So we have 8 crystals that contain molybdenum. For each, the table shows the density, mean nearest-neighbour distance and density of states near the Fermi level, calculated with HSE06. The code was the unnamed code.

\begin{tabular}{lrrr}
\hline
crystal & density (g/cm³) & mean nearest-neighbour distance (Å) & DOS within 0.2 eV of the Fermi level (states/eV per atom) \\
\hline
TaMo (CsCl type) & 13.929 & 2.78 & 0.582 \\
NbMo (CsCl type) & 9.539 & 2.77 & 0.504 \\
WMoN2 (P-6m2) & 12.820 & 2.16 & 0.427 \\
VMoN2 (P-6m2) & 7.982 & 2.09 & 0.385 \\
TaMo3CN3 (P3m1) & 8.942 & 1.94 & 0.384 \\
HfMo2 (cubic Laves) & 11.509 & 2.82 & 0.377 \\
NbMoN2 (P-6m2) & 8.784 & 2.18 & 0.377 \\
MoP (WC type) & 7.486 & 2.44 & 0.289 \\
\hline
\end{tabular}

Now compare the density with the density of states near the Fermi level. A higher density mostly comes with a higher density of states near the Fermi level. But look at HfMo2 and VMoN2. HfMo2 has the higher density, 11.509 g/cm³ against 7.982 g/cm³. Yet its density of states near the Fermi level is lower: 0.377 states/eV per atom against 0.385 states/eV per atom. The density of states near the Fermi level runs from 0.289 states/eV per atom for MoP up to 0.582 states/eV per atom for TaMo.